# Volume per atom, density and density of states near the Fermi level in crystals that contain carbon

The volume per atom, density and density of states near the Fermi level of 9 crystals that contain carbon were calculated with HSE06 in the unnamed plane-wave code and are tabulated below. Mean atomic masses derive from the formulas, not from the calculations.

| crystal | structure | mean atomic mass (u) | volume per atom (Å³) | density (g/cm³) | DOS within 0.2 eV of the Fermi level (states/eV per atom) |
|---|---|---|---|---|---|
| Ta2C | R-3m | 125 | 13.859 | 14.9 | 0.5 |
| Nb2VCN2 | I4/mmm | 46 | 10.248 | 7.5 | 0.3 |
| TiNbCN | P4mm | 42 | 10.268 | 6.7 | 0.3 |
| Nb2GaC | R-3m | 67 | 14.477 | 7.7 | 0.3 |
| Ti2GeC | P6_3/mmc | 45 | 13.105 | 5.7 | 0.3 |
| TiTaCN | R3m | 64 | 10.258 | 10.3 | 0.3 |
| TaNbC2 | R-3m | 74 | 11.027 | 11.2 | 0.3 |
| Ti4CN3 | I4/mmm | 31 | 9.477 | 5.4 | 0.2 |
| Zn2Ni6C | Fm-3m | 55 | 10.542 | 8.7 | 0.1 |

Of the crystals listed, Nb2GaC has the largest volume per atom (14.477 Å³) and Ti4CN3 the smallest volume per atom (9.477 Å³). Crystals with a higher mean atomic mass generally have a larger volume per atom. TiTaCN departs from this: its mean atomic mass is higher than that of Ti2GeC (64 u against 45 u), yet its volume per atom is smaller (10.258 Å³ against 13.105 Å³). Averaged over the 4 crystals that contain nitrogen, the volume per atom is 10.063 Å³, compared with 12.602 Å³ for the rest.